### The transverse speed of sound, longitudinal speed of sound, Poisson's ratio and band gap of crystals that contain magnesium

This section treats 9 crystals that contain magnesium. The table gives their transverse speed of sound, longitudinal speed of sound, Poisson's ratio and band gap, each computed with r2SCAN in the unnamed plane-wave code.

```
crystal,transverse speed of sound (km/s),longitudinal speed of sound (km/s),Poisson's ratio,band gap (eV)
MgSn2Bi2 (R-3m),1.7,3.06,0.275,0.0
CaMgGaAgSe4 (I-4),1.6,3.81,0.395,1.9
YMg (P-6m2),1.7,3.82,0.377,0.0
Mg2ZnHg3O6 (C2/m),1.8,4.17,0.390,1.9
Mg7ZnSe8 (Cmmm),3.2,5.36,0.230,1.5
Mg2Ge (antifluorite),4.0,6.25,0.157,0.4
NaMgF3 (Pnma),3.9,6.71,0.249,8.0
Mg4SiGeO8 (F-43m),5.4,9.23,0.236,4.8
Mg4TiSiO8 (F-43m),5.3,9.27,0.260,5.2
```

The table shows a general tendency for the longitudinal speed of sound to rise as the band gap rises. One exception concerns CaMgGaAgSe4 and Mg2Ge: CaMgGaAgSe4 has the larger band gap, 1.9 eV compared with 0.4 eV, but its longitudinal speed of sound, 3.81 km/s, is lower than the 6.25 km/s of Mg2Ge.